## Computed Drude plasma energy, formation energy, density of states near the Fermi level and product of resistivity and mean free path for a set of crystals that contain copper

The Drude plasma energy, formation energy, density of states near the Fermi level and product of resistivity and mean free path in this table belong to 6 crystals that contain copper and result from calculations with PBEsol in GPAW 26.7.0.

```
crystal   structure  Drude plasma energy (eV)  formation energy (eV/atom)  DOS within 0.2 eV of the Fermi level (states/eV per atom)  resistivity × mean free path (×10⁻¹⁶ Ω m²)
NiCu2Pt      P4/mmm                       6.0                      -0.052                                                        1.3                                        6.65
CuRh           P3m1                       5.8                       0.063                                                        1.1                                        7.13
AlNiCu2      P4/mmm                       6.5                      -0.297                                                        0.5                                        7.67
Cu3Pd    Cu3Au type                       7.0                      -0.097                                                        0.4                                        8.05
Cu2AgPt        P4mm                       6.8                      -0.011                                                        0.3                                        9.06
AlCu3    Cu3Au type                       8.9                      -0.191                                                        0.3                                        7.00
```

In general, a higher density of states near the Fermi level goes with a lower Drude plasma energy in this table. The tendency breaks for NiCu2Pt and CuRh. With 1.3 states/eV per atom against 1.1 states/eV per atom, the density of states near the Fermi level of NiCu2Pt is higher, yet its Drude plasma energy (6.0 eV) is higher than that of CuRh (5.8 eV).